Table of density of states near the Fermi level and Fermi velocity: crystals of space group I4/mmm

This table collects 12 crystals of space group I4/mmm. Their density of states near the Fermi level and Fermi velocity were calculated with FLEUR MaX-R8.1 at the PBEsol level. The geometries going into these calculations come from a prior relaxation with r2SCAN. Mean atomic masses are taken from the formulas and are not part of the calculated output.

| crystal | DOS within 0.2 eV of the Fermi level (states/eV per atom) | mean Fermi velocity (×10⁵ m/s) | mean atomic mass (u) |
|---|---|---|---|
| V2Ga | 0.9 | 2.64 | 57.2 |
| Cr2Ga | 0.9 | 2.72 | 57.9 |
| TaAu2 | 0.7 | 3.72 | 191.6 |
| NiCu3 | 0.5 | 5.38 | 62.3 |
| YAu2 | 0.4 | 6.58 | 160.9 |
| Cu3Pd | 0.3 | 7.72 | 74.3 |
| Ag3Pd | 0.3 | 9.82 | 107.5 |
| Nb2V | 1.6 | 3.84 | 78.9 |
| Si3Sn | 0.5 | 13.45 | 50.7 |
| Sn | 0.6 | 14.83 | 118.7 |
| VW2 | 0.4 | 6.96 | 139.5 |
| NbAu2 | 0.8 | 3.37 | 162.3 |

The density of states near the Fermi level mostly runs against the Fermi velocity: when the Fermi velocity is higher, the density of states near the Fermi level is usually lower. The trend does not hold for Sn and YAu2. Sn has a higher Fermi velocity than YAu2 (14.83 ×10⁵ m/s and 6.58 ×10⁵ m/s). Its density of states near the Fermi level of 0.6 states/eV per atom is still higher than the 0.4 states/eV per atom of YAu2. The highest Fermi velocity in this set belongs to Sn (14.83 ×10⁵ m/s). The lowest belongs to V2Ga (2.64 ×10⁵ m/s).